## Maximum zone-centre phonon frequency without LO shift, mean nearest-neighbour distance and minimum optical phonon frequency of crystals of two elements

This table lists 10 crystals of two elements. For each one it gives the maximum zone-centre phonon frequency without LO shift, mean nearest-neighbour distance and minimum optical phonon frequency. All values were calculated with PBEsol in VASP.

\begin{tabular}{lrrrr}
\hline
crystal & structure & max. phonon at Γ, no LO shift (cm⁻¹) & mean nearest-neighbour distance (Å) & min. optical phonon at Γ (cm⁻¹) \\
\hline
SiC & R-3m & 903.5 & 1.751 & 190.2 \\
MnF2 & rutile & 463.6 & 2.080 & 52.5 \\
SbP3 & Pm & 382.9 & 2.353 & 94.7 \\
PtAs2 & Pnnm & 284.0 & 2.457 & 94.5 \\
SiSn & P6\_3/mmc & 447.7 & 2.467 & 40.7 \\
TaCr2 & P6\_3/mmc & 398.3 & 2.534 & 85.8 \\
LiRh & WC type & 437.2 & 2.625 & 182.6 \\
VIr & P4/mmm & 248.1 & 2.647 & 178.0 \\
AuPt & R-3m & 176.0 & 2.803 & 68.7 \\
YSn3 & Cu3Au type & 152.4 & 3.285 & 76.7 \\
\hline
\end{tabular}

Which crystal has the highest maximum zone-centre phonon frequency without LO shift? That's SiC, at 903.5 cm⁻¹. The lowest belongs to YSn3, at 152.4 cm⁻¹. The mean nearest-neighbour distance and the maximum zone-centre phonon frequency without LO shift mostly pull in opposite directions. The crystals with the larger mean nearest-neighbour distance tend to have the lower maximum zone-centre phonon frequency without LO shift. Here's an exception. The mean nearest-neighbour distance of LiRh, 2.625 Å, is larger than the 2.457 Å of PtAs2. Even so, the maximum zone-centre phonon frequency without LO shift of LiRh is higher: 437.2 cm⁻¹, where PtAs2 has 284.0 cm⁻¹.